### Surface energy and mean nearest-neighbour distance of films with (0001) faces

In this section we compare 12 films with (0001) faces. With PBEsol in SIESTA, we calculate their surface energy and mean nearest-neighbour distance, which the table lists.

```json
[
  {"crystal": "WSn2(0001)", "crystal structure": "P6_222", "film": "12.5 Å", "surface energy (J/m²)": 1.11, "mean nearest-neighbour distance (Å)": 2.785},
  {"crystal": "Cd(0001)", "crystal structure": "hcp", "film": "11.3 Å", "surface energy (J/m²)": 0.47, "mean nearest-neighbour distance (Å)": 2.962},
  {"crystal": "Cu(0001)", "crystal structure": "P6_3/mmc", "film": "10.4 Å", "surface energy (J/m²)": 1.99, "mean nearest-neighbour distance (Å)": 2.504},
  {"crystal": "LiAg2(0001)", "crystal structure": "P-3m1", "film": "20.6 Å", "surface energy (J/m²)": 0.94, "mean nearest-neighbour distance (Å)": 2.718},
  {"crystal": "Si3N4(0001)", "crystal structure": "P6_3/m", "film": "4.4 Å", "surface energy (J/m²)": 3.14, "mean nearest-neighbour distance (Å)": 1.684},
  {"crystal": "Sb(0001)", "crystal structure": "R-3m", "film": "11.0 Å", "surface energy (J/m²)": 0.32, "mean nearest-neighbour distance (Å)": 2.941},
  {"crystal": "AlCoW(0001)", "crystal structure": "P3_112", "film": "4.3 Å", "surface energy (J/m²)": 2.19, "mean nearest-neighbour distance (Å)": 2.454},
  {"crystal": "CaMg2Bi2(0001)", "crystal structure": "P-3m1", "film": "22.8 Å", "surface energy (J/m²)": 0.63, "mean nearest-neighbour distance (Å)": 2.978},
  {"crystal": "Re(0001)", "crystal structure": "P6_3/mmc", "film": "11.2 Å", "surface energy (J/m²)": 3.34, "mean nearest-neighbour distance (Å)": 2.667},
  {"crystal": "LiAg3(0001)", "crystal structure": "P6_3/mmc", "film": "11.7 Å", "surface energy (J/m²)": 1.03, "mean nearest-neighbour distance (Å)": 2.801},
  {"crystal": "Mg(0001)", "crystal structure": "R-3m", "film": "20.8 Å", "surface energy (J/m²)": 0.69, "mean nearest-neighbour distance (Å)": 3.156},
  {"crystal": "Li2AgP(0001)", "crystal structure": "P6_3/mmc", "film": "15.3 Å", "surface energy (J/m²)": 0.54, "mean nearest-neighbour distance (Å)": 2.510}
]
```

Crystals with a larger mean nearest-neighbour distance tend to have a lower surface energy. Compared with Li2AgP(0001), LiAg3(0001) goes against the trend. It has a larger mean nearest-neighbour distance, 2.801 Å instead of 2.510 Å, and still its surface energy of 1.03 J/m² is higher than the 0.54 J/m² of Li2AgP(0001). We find a further exception in Mg(0001) and Sb(0001). Although Mg(0001) has the larger mean nearest-neighbour distance (3.156 Å for Mg(0001), 2.941 Å for Sb(0001)), its surface energy of 0.69 J/m² is higher than the 0.32 J/m² of Sb(0001). The mean nearest-neighbour distance is almost the same for Cu(0001) (2.504 Å) and Li2AgP(0001) (2.510 Å). Their surface energies, 1.99 J/m² and 0.54 J/m², are clearly different. The mean nearest-neighbour distance ranges from 1.684 Å for Si3N4(0001) up to 3.156 Å for Mg(0001).